### Elastic constant C12, shear modulus and Poisson's ratio of crystals that contain indium

Here we collect the elastic constant C12, shear modulus and Poisson's ratio of 12 crystals that contain indium. Every value was calculated with MACE-MPA-0, using MACE 0.3.16.

```
crystal     structure  C12 (GPa)  shear modulus (GPa)  Poisson's ratio
LiIn        CsCl type       21.7                19.38            0.217
AlIn2BSb4       P-4m2       23.8                18.48            0.334
In4Ag3         I4/mmm       39.4                 5.77            0.434
In2SbP           P3m1       41.3                19.59            0.325
In2Au2Sn        P-3m1       42.6                 6.85            0.428
GaInSe3           R32       67.0                 6.65            0.445
InAu2          I4/mmm       76.2                16.01            0.417
Y2InN3          P-3m1       93.9                86.72            0.263
LiMg6InO8      P4/mmm      101.0                98.11            0.229
YAlIn2N4       I4/mmm      110.7                93.98            0.272
Al3Ga2InN6       P31m      113.9                97.49            0.257
Mg2In2O5     P6_3/mmc      133.9                41.86            0.346
```

As a rule of thumb, the shear modulus tends to be lower where the Poisson's ratio is higher. There are exceptions. Not all crystals follow this pattern. The Poisson's ratio is higher for YAlIn2N4 (0.272) than for LiIn (0.217), whereas the shear modulus of YAlIn2N4 (93.98 GPa) is higher than that of LiIn (19.38 GPa).